Calculated minimum direct gap and effective hole mass for single layers

Let us work through a set of 8 single layers. Their minimum direct gap and effective hole mass were calculated with GPAW 26.7.0 at the GLLB-SC level and are listed below. All crystal structures were first relaxed with r2SCAN+rVV10, and the calculations were then done on those structures.

| crystal | minimum direct gap (eV) | hole mass (mₑ) |
|---|---|---|
| PbO | 5.146 | 1.9 |
| BN | 7.928 | 0.8 |
| MoTe2 | 1.546 | 0.6 |
| WTe2 | 1.478 | 0.4 |
| GeO | 4.640 | 8.6 |
| SnO | 4.573 | 1.1 |
| MoO3 | 4.253 | 1.4 |
| SnPS3 | 3.155 | 0.5 |

The largest minimum direct gap in the table belongs to BN (7.928 eV). The smallest belongs to WTe2 (1.478 eV). As a rule, effective hole mass and minimum direct gap move together in this table. A larger effective hole mass tends to come with a larger minimum direct gap, though not in every case. An exception appears with GeO and BN. Although GeO has the larger effective hole mass (8.6 mₑ against 0.8 mₑ), its minimum direct gap of 4.640 eV is smaller than the 7.928 eV of BN.